### Computed minimum direct gap and electron affinity of selected films with (10-11) faces

The 13 films with (10-11) faces in the following table were each treated with HSE06@PBE in GPAW 26.7.0, and the table shows the calculated minimum direct gap and electron affinity. Structural relaxation was done beforehand, with PBEsol.

```
crystal          crystal structure              film  minimum direct gap (eV)  electron affinity (eV)
CaCd2Sb2(10-11)              P-3m1            14.2 Å                    1.142                   3.570
SrCd2As2(10-11)              P-3m1            10.2 Å                    1.253                   2.943
Si(10-11)                 P6_3/mmc  10.3 Å, H-capped                    1.847                   3.462
Li2SnN2(10-11)               P-3m1             7.5 Å                    1.965                   1.927
La2O3(10-11)                 P-3m1            11.8 Å                    2.299                   0.980
Li2ZrN2(10-11)               P-3m1            10.0 Å                    2.578                   1.808
SrSb2O6(10-11)               P-31m             7.0 Å                    3.989                   4.025
Ga2O3(10-11)                  R-3c             6.2 Å                    4.446                   4.702
AlGaO3(10-11)                  R-3            12.1 Å                    4.568                   3.888
Y2TeO6(10-11)                  R-3             9.8 Å                    4.797                   2.601
C(10-11)                       R-3   7.1 Å, H-capped                    5.132                   0.830
NaNbO3(10-11)                  R-3            17.7 Å                    5.938                   1.893
Al2O3(10-11)                  R-3c             5.9 Å                    6.883                   2.686
```

The electron affinity and the minimum direct gap do not appear to be related in any clear way for these crystals. Compare Li2SnN2(10-11) and NaNbO3(10-11). Their electron affinities are close, 1.927 eV and 1.893 eV, yet their minimum direct gaps are not: 1.965 eV for Li2SnN2(10-11) against 5.938 eV for NaNbO3(10-11). The mean minimum direct gap is 4.703 eV among the 7 crystals that contain oxygen and 2.319 eV among the remainder.